On the Debye temperature and lattice parameter b of crystals of space group I2_12_12_1

The table below lists the Debye temperature and lattice parameter b of 7 crystals of space group I2_12_12_1, as calculated with SevenNet-l3i5 in SevenNet.

| crystal | elastic Debye temperature (K) | b (Å) |
|---|---|---|
| SiGeSnN4 | 550 | 7.115 |
| MgZnSiO4 | 509 | 6.985 |
| SiTeS | 197 | 6.464 |
| LiInSeS | 227 | 5.943 |
| AlGaAsP | 359 | 5.622 |
| AsNO | 346 | 5.216 |
| PNO | 617 | 4.849 |

No clear relation between the lattice parameter b and the Debye temperature was apparent in this table. The Debye temperature ranged from 197 K for SiTeS to 617 K for PNO. Averaged over the 3 crystals that contain nitrogen, the Debye temperature was 504 K, and over the remaining ones 323 K.